For 13 crystals that contain germanium, we calculated the mean nearest-neighbour distance and maximum zone-centre phonon frequency without LO shift with SevenNet-l3i5, using SevenNet 0.13.0. The results are collected in the following table.

```
crystal                mean nearest-neighbour distance (Å)  max. phonon at Γ, no LO shift (cm⁻¹)
Si2Ge3SnN8 (Pm)                                       1.81                                 912.1
RuGe3O8 (Immm)                                        1.92                                 764.9
GeSnO4 (Cmmm)                                         1.95                                 751.1
SiGeP2O (Cc)                                          1.93                                 746.6
Sr2CrGeO6 (P-3m1)                                     2.09                                 619.3
Hf2V2Si3Ge (Pm)                                       2.50                                 451.9
Ni6Ir2Si3Ge (Pm)                                      2.32                                 420.5
PdPtSiGe (Pm)                                         2.50                                 351.1
TaNb3Ge4Sb2As2 (I4mm)                                 2.72                                 299.1
Ge4SeS3 (C2/m)                                        2.73                                 237.5
NiRuGe4 (R-3m)                                        2.47                                 237.0
Ni2Ge3 (P-3m1)                                        2.49                                 212.8
Sc2GeTe4 (I-4m2)                                      2.93                                 183.3
```

In most cases, the crystal with the larger mean nearest-neighbour distance has the lower maximum zone-centre phonon frequency without LO shift. TaNb3Ge4Sb2As2 and Ni2Ge3 go against this tendency. With a mean nearest-neighbour distance of 2.72 Å, TaNb3Ge4Sb2As2 is above Ni2Ge3 (2.49 Å), while the maximum zone-centre phonon frequency without LO shift of TaNb3Ge4Sb2As2, 299.1 cm⁻¹, is higher than that of Ni2Ge3, 212.8 cm⁻¹. Compare Hf2V2Si3Ge with NiRuGe4 as well: with 2.50 Å against 2.47 Å, Hf2V2Si3Ge has the larger mean nearest-neighbour distance, but with 451.9 cm⁻¹ against 237.0 cm⁻¹, its maximum zone-centre phonon frequency without LO shift is higher. Of all crystals here, Si2Ge3SnN8 comes out with the smallest mean nearest-neighbour distance, 1.81 Å. At the other end is Sc2GeTe4, with 2.93 Å.